# Band gap and mean nearest-neighbour distance of films that contain selenium

This table brings together 13 films that contain selenium and reports their band gap and mean nearest-neighbour distance, which we compute with PBEsol in VASP.

<table>
<tr><th>crystal</th><th>crystal structure</th><th>film</th><th>band gap (eV)</th><th>mean nearest-neighbour distance (Å)</th></tr>
<tr><td>LaSe(110)</td><td>rock salt</td><td>10.6 Å</td><td>0.0</td><td>2.95</td></tr>
<tr><td>Te2Se(0001)</td><td>–</td><td>12 Å, Se at the surface</td><td>0.0</td><td>2.94</td></tr>
<tr><td>PbSe(001)</td><td>rock salt</td><td>15.2 Å</td><td>0.6</td><td>2.94</td></tr>
<tr><td>CaSe(001)</td><td>rock salt</td><td>11.8 Å</td><td>2.1</td><td>2.91</td></tr>
<tr><td>In2TeSe(11-20)</td><td>R-3m</td><td>6.4 Å</td><td>0.0</td><td>2.88</td></tr>
<tr><td>Sn4Pb2Te3Se3(110)</td><td>P2/m</td><td>7.6 Å</td><td>0.5</td><td>2.83</td></tr>
<tr><td>TlAuSe2(100)</td><td>I-4m2</td><td>9.2 Å</td><td>0.0</td><td>2.63</td></tr>
<tr><td>Mg4TeSe3(010)</td><td>Cm</td><td>6.4 Å</td><td>2.4</td><td>2.55</td></tr>
<tr><td>Ag4TeSe(010)</td><td>Pc</td><td>4.3 Å</td><td>1.4</td><td>2.53</td></tr>
<tr><td>PtTeSe(11-20)</td><td>P3m1</td><td>5.9 Å</td><td>0.0</td><td>2.51</td></tr>
<tr><td>In4CdP4Se(11-20)</td><td>R3m</td><td>4.2 Å</td><td>1.7</td><td>2.48</td></tr>
<tr><td>Zn4CdSe5(100)</td><td>I-4m2</td><td>6.1 Å</td><td>1.7</td><td>2.43</td></tr>
<tr><td>Cu2TeSe(110)</td><td>–</td><td>8 Å, Te at the surface</td><td>0.0</td><td>2.39</td></tr>
</table>

Cu2TeSe(110) has the smallest mean nearest-neighbour distance of the set and LaSe(110) the largest, with 2.39 Å and 2.95 Å. We find no clear connection between the band gap and the mean nearest-neighbour distance among these crystals.